### Survey of manganese-doped crystals: change in volume per atom and distance to the site's neighbours

Calculations with r2SCAN in VASP give the change in volume per atom and distance to the site's neighbours of the 11 manganese-doped crystals listed below.

```
crystal,crystal structure,defect,change in volume (%),mean distance to neighbours (Å)
LiGaO2,Pna2_1,"Mn-doped, cell of 32 atoms",3.46,2.0565
MgGeO3,R-3,"Mn-doped, cell of 40 atoms",1.05,2.1612
SiGe7,Cm,"Mn-doped, cell of 32 atoms",0.73,2.4576
PtTe,NiAs type,"Mn-doped, cell of 32 atoms",0.60,2.8535
SiGe,Cm,"Mn-doped, cell of 36 atoms",0.58,2.4406
Ta2Si,I4/mcm,"Mn-doped, cell of 24 atoms",0.01,2.5697
CrCo2Si,Heusler,"Mn-doped, cell of 32 atoms",0.00,2.4234
Ni3S4,Fd-3m,"Mn-doped, cell of 28 atoms",-0.21,2.0982
LiAl2Pd,Heusler,"Mn-doped, cell of 32 atoms",-0.73,2.5471
Re2C,P6_3/mmc,"Mn-doped, cell of 24 atoms",-1.27,2.0763
NbV2WSi8,Pmmm,"Mn-doped, cell of 24 atoms",-1.33,2.5468
```

The largest change in volume per atom belongs to Mn-doped LiGaO2 (3.46 %), the smallest change in volume per atom to Mn-doped NbV2WSi8 (-1.33 %). For these crystals, the distance to the site's neighbours and the change in volume per atom appear unrelated. Mn-doped LiGaO2 and Mn-doped Re2C have nearly the same distance to the site's neighbours, 2.0565 Å and 2.0763 Å, but clearly different changes in volume per atom: 3.46 % and -1.27 %.